### Computed effective hole mass, effective electron mass and minimum direct gap for a set of crystals that contain selenium

The table below lists the effective hole mass, effective electron mass and minimum direct gap of 12 crystals that contain selenium. All values were calculated with PBE in Quantum ESPRESSO 7.5.

| crystal | hole mass (mₑ) | electron mass (mₑ) | minimum direct gap (eV) |
|---|---|---|---|
| Zn2TeSe (P3m1) | 0.2 | 0.080 | 0.4 |
| Pb6TeSe4S (P-6m2) | 0.4 | 0.250 | 0.9 |
| Zn4TeSe3 (P-43m) | 0.2 | 0.083 | 0.9 |
| Zn3TeSeS (Imm2) | 0.2 | 0.102 | 1.0 |
| AlAgTeSe (Cc) | 0.3 | 0.111 | 1.0 |
| Pb2SeS (R3m) | 0.6 | 0.502 | 1.2 |
| Pb3SeS2 (P3m1) | 0.6 | 0.434 | 1.3 |
| K2Hg3Ge2Se8 (C2) | 1.1 | 0.310 | 1.4 |
| SnPb2Se4 (Ama2) | 1.2 | 0.477 | 1.4 |
| GaPSe4 (I-4) | 0.7 | 0.804 | 1.8 |
| CsRbAu2Se2 (Amm2) | 0.9 | 0.527 | 1.8 |
| CaSeO3 (Pnma) | 1.8 | 1.678 | 4.4 |

At the upper end of the minimum direct gap values is CaSeO3, with 4.4 eV. At the lower end is Zn2TeSe, with 0.4 eV. The effective electron mass and the minimum direct gap mostly move in the same direction. A crystal with a larger effective electron mass usually also has a larger minimum direct gap. Comparing Pb2SeS with K2Hg3Ge2Se8 shows an exception. The effective electron mass of Pb2SeS is larger (0.502 mₑ against 0.310 mₑ), while its minimum direct gap is smaller (1.2 eV against 1.4 eV). In the comparison of Pb6TeSe4S with Zn3TeSeS, the tendency is broken as well. The effective electron mass is 0.250 mₑ for Pb6TeSe4S and 0.102 mₑ for Zn3TeSeS, so Pb6TeSe4S has the larger effective electron mass. The minimum direct gap of Pb6TeSe4S is still smaller, with 0.9 eV against 1.0 eV. Splitting the table by whether the crystals contain tellurium gives 5 crystals with a mean minimum direct gap of 0.8 eV, and a mean of 1.9 eV for the rest.